The table below lists the substitution energy and change in volume per atom of 7 point defects in crystals that contain phosphorus, calculated with r2SCAN in the unnamed code.

```
crystal,crystal structure,defect,substitution energy (eV),change in volume (%)
MoP,WC type,"Nb-doped, cell of 36 atoms",-0.64,0.556
Ga6Sb3As2P,Cm,"Sn-doped, cell of 24 atoms",0.72,-0.414
HfCu2P2,P-3m1,"Ta-doped, cell of 30 atoms",2.14,-0.943
KInP2S7,C2,"Si-doped, cell of 33 atoms",-0.08,0.473
ZnSiP2,I-42d,"Sb-doped, cell of 32 atoms",2.40,2.769
GaIn2AsP2,Cm,"Hg-doped, cell of 36 atoms",1.66,-0.236
InP,zinc blende,"Lu-doped, cell of 32 atoms",-1.43,0.870
```

The substitution energy ranges from −1.43 eV for Lu-doped InP to 2.40 eV for Sb-doped ZnSiP2. In this set of crystals, the change in volume per atom and the substitution energy do not appear to be related in any clear way. All defects considered are neutral. Their energies are given for atoms exchanged with the pure elements.